For 12 films with (110) faces, the table gives the ionisation energy, electron affinity and minimum direct gap. These are calculated values, obtained with HSE03 in VASP. The crystal structures used here had been relaxed beforehand with PBE.

\begin{tabular}{lrrrrr}
\hline
crystal & crystal structure & film & ionisation energy (eV) & electron affinity (eV) & minimum direct gap (eV) \\
\hline
YScN2(110) & P4/mmm & 4.7 Å & 3.301 & 2.1 & 1.2 \\
Li3As(110) & Fm-3m & 10.8 Å & 4.300 & 2.9 & 1.4 \\
GaSb(110) & zinc blende & 13.2 Å & 4.764 & 3.9 & 1.0 \\
InSb(110) & zinc blende & 4.7 Å & 5.106 & 3.6 & 1.8 \\
Rb2KScH6(110) & Fm-3m & 13.0 Å & 5.230 & 1.5 & 3.8 \\
MgO(110) & rock salt & 10.5 Å & 5.579 & 2.4 & 3.2 \\
ZnGeP2(110) & I-42d & 7.8 Å & 5.669 & 4.5 & 1.6 \\
AlN(110) & zinc blende & 7.8 Å & 6.173 & 2.9 & 3.6 \\
RbKIBr(110) & P4/mmm & 14.1 Å & 6.395 & 1.6 & 4.8 \\
CsRbClF(110) & P4mm & 12.6 Å & 6.690 & 1.1 & 5.6 \\
CdBiS2Br(110) & C2/m & 7.8 Å & 6.729 & 4.1 & 2.7 \\
BN(110) & zinc blende & 6.4 Å & 7.329 & 4.0 & 3.7 \\
\hline
\end{tabular}

As a rule of thumb, a higher ionisation energy goes with a larger minimum direct gap in this table, with some exceptions. CdBiS2Br(110) and Rb2KScH6(110) go against the tendency. Although the ionisation energy of CdBiS2Br(110) is higher (6.729 eV versus 5.230 eV), its minimum direct gap is smaller than that of Rb2KScH6(110) (2.7 eV versus 3.8 eV).